## Calculated substitution energy and maximum gap near the Fermi level of barium-doped crystals

The substitution energy and maximum gap near the Fermi level below were calculated for 13 barium-doped crystals with PBE, using VASP 6.6.1.

| crystal | crystal structure | defect | substitution energy (eV) | max. gap near the Fermi level (eV) |
|---|---|---|---|---|
| Sr2HfO4 | Pbam | Ba-doped, cell of 28 atoms | 0.8 | 3.370 |
| ZrFe2PbO6 | R3 | Ba-doped, cell of 40 atoms | -3.5 | 0.853 |
| CsHF2 | I4/mcm | Ba-doped, cell of 32 atoms | 0.7 | 6.237 |
| SrTiO3 | cubic perovskite | Ba-doped, cell of 40 atoms | 0.4 | 1.793 |
| CsRbCl2 | P4/mmm | Ba-doped, +2% biaxial strain in the (001) plane, cell of 32 atoms | 1.1 | 4.582 |
| SrBe3O4 | P-62c | Ba-doped, cell of 48 atoms | 0.5 | 4.139 |
| RbNaH2O2 | Pm | Ba-doped, cell of 36 atoms | -1.4 | 2.475 |
| CsCdF3 | cubic perovskite | Ba-doped, cell of 40 atoms | -1.5 | 3.184 |
| Cs2SnCl6 | Fm-3m | Ba-doped, cell of 36 atoms | -1.1 | 2.658 |
| SrCu2O2 | I4_1/amd | Ba-doped, cell of 30 atoms | 0.1 | 1.811 |
| CsLiSO4 | P6_3 | Ba-doped, cell of 28 atoms | 1.1 | 3.726 |
| KZnP | P6_3/mmc | Ba-doped, −1% biaxial strain in the (0001) plane, cell of 24 atoms | -0.3 | 0.735 |
| RbBr | Immm | Ba-doped, +3% biaxial strain in the (110) plane, cell of 32 atoms | 0.7 | 3.932 |

As substitution energy rises, maximum gap near the Fermi level mostly rises too. Compare Ba-doped SrTiO3 with Ba-doped CsCdF3. With 0.4 eV, Ba-doped SrTiO3 has the higher substitution energy (against -1.5 eV), yet its maximum gap near the Fermi level of 1.793 eV is smaller than the 3.184 eV of Ba-doped CsCdF3. Mean maximum gap near the Fermi level: 4.077 eV for the 5 crystals that contain caesium, 2.389 eV for the rest. Neutral defects only. The energies assume atoms are exchanged with the pure elements.